Computed density and volume per atom for a set of crystals of space group P3m1 that contain phosphorus

The table lists 17 crystals of space group P3m1 that contain phosphorus with their density and volume per atom, calculated with r2SCAN in the unnamed code. The mean atomic mass is not a calculated result. It follows from the formula.

| crystal | density (g/cm³) | mean atomic mass (u) | volume per atom (Å³) |
|---|---|---|---|
| AlGaIn2P4 | 4.1 | 56.28 | 23.019 |
| Al4GaP7N12 | 3.6 | 23.44 | 10.957 |
| Al3GaP2N2 | 3.3 | 30.08 | 15.328 |
| AlGaAsP3 | 3.5 | 44.09 | 20.979 |
| Ga3P2N | 4.6 | 47.52 | 17.195 |
| Al2B4PN5 | 3.2 | 16.52 | 8.595 |
| In6As5P | 5.4 | 91.21 | 28.012 |
| In4PN3 | 6.2 | 66.53 | 17.794 |
| Al2InSb2P | 4.4 | 73.88 | 28.084 |
| B3Sb2P | 5.3 | 51.15 | 15.921 |
| AlIn2Sb2P | 4.9 | 88.52 | 29.944 |
| Ga8As7P | 5.2 | 69.58 | 22.421 |
| In3P2N | 5.2 | 70.07 | 22.183 |
| AlInSbP | 4.5 | 73.63 | 27.264 |
| Al4In2BiAs4P | 4.8 | 73.10 | 25.520 |
| AlGaIn4P6 | 4.3 | 61.82 | 23.922 |
| Al6Sb2As3P | 4.7 | 55.10 | 19.538 |

The volume per atom of AlIn2Sb2P, 29.944 Å³, is the largest volume per atom in the table. At the other end stands Al2B4PN5 with 8.595 Å³. Where the mean atomic mass is higher, the volume per atom is mostly larger too. In3P2N and AlGaIn4P6 run against this. In3P2N has the higher mean atomic mass (70.07 u against 61.82 u), but its volume per atom, 22.183 Å³, is smaller than the 23.922 Å³ of AlGaIn4P6. A mean volume per atom of 25.082 Å³ is found for the 9 crystals that contain indium, against 16.367 Å³ for the rest.